# Crystals of the CdI2 type: minimum optical phonon frequency and lattice parameter c

The table below lists the minimum optical phonon frequency and lattice parameter c of 18 crystals of the CdI2 type, all calculated with rVV10 in the unnamed code.

| crystal | min. optical phonon at Γ (cm⁻¹) | c (Å) |
|---|---|---|
| NiO2 | 472.15 | 4.282 |
| SnO2 | 372.04 | 4.482 |
| HfO2 | 261.90 | 4.572 |
| TaO2 | 304.74 | 4.670 |
| NiSe2 | 116.13 | 5.016 |
| PtS2 | 274.99 | 5.032 |
| PtSe2 | 151.23 | 5.150 |
| IrTe2 | 111.31 | 5.568 |
| MgCl2 | 154.07 | 5.786 |
| SnS2 | 182.97 | 5.835 |
| HfS2 | 136.41 | 5.850 |
| CoBr2 | 94.39 | 6.021 |
| SnSe2 | 118.17 | 6.045 |
| Al2Co | 168.35 | 6.134 |
| CoI2 | 63.48 | 6.515 |
| ZrTe2 | 96.63 | 6.736 |
| SiTe2 | 76.91 | 6.744 |
| MgI2 | 62.98 | 6.814 |

There is a general tendency for the minimum optical phonon frequency to be lower in crystals whose lattice parameter c is larger. Exceptions exist. Take Al2Co: its lattice parameter c, 6.134 Å, is larger than that of IrTe2, 5.568 Å. Yet its minimum optical phonon frequency, 168.35 cm⁻¹, is higher than that of IrTe2, 111.31 cm⁻¹. Consider the series SnO2 372.04 cm⁻¹, SnS2 182.97 cm⁻¹, SnSe2 118.17 cm⁻¹, where one element moves down its group. Each step lowers the minimum optical phonon frequency. The 4 crystals that contain oxygen have a mean minimum optical phonon frequency of 352.71 cm⁻¹. The rest average 129.14 cm⁻¹. The highest minimum optical phonon frequency in the table belongs to NiO2 (472.15 cm⁻¹). The lowest minimum optical phonon frequency belongs to MgI2 (62.98 cm⁻¹).